**Table of density of states near the Fermi level and maximum atomic spin moment for crystals of space group P-3m1**

The following table summarises density of states near the Fermi level and maximum atomic spin moment for 8 crystals of space group P-3m1. The values were computed in GPAW 26.7.0 at the LDA level. Structures relaxed previously with rVV10 were used for these calculations. The column of mean atomic mass is derived from the chemical formula alone.

```
crystal,DOS within 0.2 eV of the Fermi level (states/eV per atom),max. spin moment of an atom (μB),mean atomic mass (u)
ReSn2S6,0.4,0.5,68
TiVS4,0.4,0.7,38
HfVS4,0.3,1.1,60
ZrVS4,0.4,1.1,45
VSnS4,0.4,1.1,50
CrTe2,0.6,2.5,102
CrGa2S4,0.6,3.0,46
MnGa2S4,0.3,4.0,46
```

The maximum atomic spin moment is largest for MnGa2S4, with 4.0 μB, and smallest for ReSn2S6, with 0.5 μB. For the crystals listed, the density of states near the Fermi level shows no clear dependence on the maximum atomic spin moment. The 4 crystals that contain vanadium have a mean maximum atomic spin moment of 1.0 μB, the others one of 2.5 μB.